For 11 crystals that contain boron I calculated the density of states near the Fermi level, net spin moment per atom and degree of spin polarisation near the Fermi level with LDA, running the calculations in VASP 6.6.1. The results are in the table that follows. All structures come from an earlier relaxation with PBEsol. I did not calculate the mean atomic mass. It comes directly from the chemical formula.

| crystal | structure | DOS within 0.2 eV of the Fermi level (states/eV per atom) | net moment per atom (μB) | mean atomic mass (u) | degree of spin polarisation (%) |
|---|---|---|---|---|---|
| LuFeBC | P4mm | 0.7 | 0.34 | 63.4 | 51.9 |
| FeNiB | Fmmm | 1.0 | 0.37 | 41.8 | 25.6 |
| Fe2B | I4/mcm | 1.0 | 0.94 | 40.8 | 4.0 |
| FeB | Pnma | 0.8 | 0.54 | 33.3 | 77.3 |
| MnB | Pnma | 0.8 | 0.80 | 32.9 | 28.8 |
| MnNiB2P2 | Pm | 0.5 | 0.27 | 32.9 | 3.6 |
| MnMoB8 | P2/m | 0.2 | 0.05 | 23.7 | 23.1 |
| VBO3 | R-3c | 0.4 | 0.40 | 21.9 | 100.0 |
| TiBO3 | R-3c | 0.7 | 0.20 | 21.3 | 99.0 |
| MnFeB8 | P2/m | 0.2 | 0.04 | 19.7 | 6.0 |
| MnCrB7C | Pm | 0.3 | 0.04 | 19.5 | 6.7 |

The 5 crystals that contain manganese have a mean density of states near the Fermi level of 0.4 states/eV per atom, the others one of 0.8 states/eV per atom. A higher density of states near the Fermi level usually goes with a larger net spin moment per atom here. The tendency does not hold for TiBO3 and VBO3. The density of states near the Fermi level of TiBO3 is 0.7 states/eV per atom and that of VBO3 is 0.4 states/eV per atom, but the net spin moment per atom of TiBO3, 0.20 μB, is smaller than the 0.40 μB of VBO3.